On the band gaps of crystals that contain oxygen

For 15 crystals that contain oxygen, the band gaps were computed with GPAW using r2SCAN. The values are collected in the table below. The structures used here are those obtained from a preceding relaxation with PBE. The mean atomic mass is not a calculated result. It follows directly from the chemical formula.

```
crystal,structure,band gap (eV),mean atomic mass (u)
Sr2CdReO6,Fm-3m,0.00,57.0
CuAgO2,C2/m,0.00,50.9
AlCuO2,P4mm,0.00,30.6
ZnO,P4_2/mmc,0.00,40.7
Li2TaAsO6,P4/m,1.07,36.6
ScGaIn2O6,P-6m2,2.22,44.0
HfSnO4,P-4m2,2.33,60.2
HfGe2SnO8,C222,2.39,47.5
GeO2,I4_1/amd,2.58,34.9
HfPbO3,P4mm,2.64,86.7
Hf2TiPb3O9,Cm,3.14,78.0
K3NaCr2O8,P-3m1,3.19,26.6
La2LuScO6,P3m1,3.92,59.4
NaLiTaNbO6,Cm,4.07,40.0
Al2O3,C2/m,5.33,20.4
```

Similar as they are in mean atomic mass (40.7 u for ZnO, 40.0 u for NaLiTaNbO6), these two crystals are far apart in band gap (0.00 eV and 4.07 eV). The mean atomic mass gives little indication of the band gap here.